**Point defects in crystals that contain tellurium: change in volume per atom, maximum gap near the Fermi level and distance to the site's neighbours**

The table lists the change in volume per atom, maximum gap near the Fermi level and distance to the site's neighbours of 12 point defects in crystals that contain tellurium, all calculated with PBE+D3(BJ) in GPAW.

```
crystal     crystal structure                                              defect  change in volume (%)  max. gap near the Fermi level (eV)  mean distance to neighbours (Å)
Mo2TeS3                    Cm                           P-doped, cell of 24 atoms                -3.059                               0.339                            2.427
WMoTe2Se2               P-6m2                           P-doped, cell of 24 atoms                -1.621                               0.210                            2.434
Mo2TeSe2S                P3m1                           P-doped, cell of 24 atoms                -2.072                               0.330                            2.450
WMoTe2S2                 P3m1                          Cl-doped, cell of 24 atoms                 0.422                               0.274                            2.496
WMoTeS3                  P3m1                                            8.33% Cl                 0.089                               0.286                            2.523
Ga2TeSe                   R3m      25% Cl, −1% biaxial strain in the (0001) plane                -0.322                               0.301                            2.603
GaInTeSe                  R3m  14.3% Hg, −2.4% biaxial strain in the (0001) plane                -1.562                               0.611                            2.674
WTeSe                      Cm                          Nb-doped, cell of 24 atoms                 0.617                               0.655                            2.708
Al2Te3                     R3                                              25% Mg                -0.378                               0.405                            2.834
Mo2TeSe3                 P3m1                          Bi-doped, cell of 24 atoms                 1.468                               0.378                            2.838
Bi2Sb2Te5S                 Cm                          Mg-doped, cell of 30 atoms                -1.319                               0.502                            2.969
Sb2TeSe2                  R3m       25% I, −1% biaxial strain in the (0001) plane                 1.577                               0.276                            3.132
```

Crystals with a larger change in volume per atom tend to have a larger distance to the site's neighbours as well. One exception is Cl-doped WMoTe2S2, which has a larger change in volume per atom than Mg-doped Bi2Sb2Te5S (0.422 % against -1.319 %) but a smaller distance to the site's neighbours (2.496 Å against 2.969 Å). The same departure appears when WMoTeS3 with 8.33% Cl is set against GaInTeSe with 14.3% Hg, since WMoTeS3 with 8.33% Cl has the larger change in volume per atom of the two (0.089 % versus -1.562 %) while its distance to the site's neighbours is smaller, at 2.523 Å as opposed to 2.674 Å. At 3.132 Å, the distance to the site's neighbours of Sb2TeSe2 with 25% I is the largest in the table. At the other end stands P-doped Mo2TeS3, whose distance to the site's neighbours of 2.427 Å is the smallest. Among the crystals, 6 contain molybdenum. Their distance to the site's neighbours averages 2.528 Å, while that of the others averages 2.820 Å.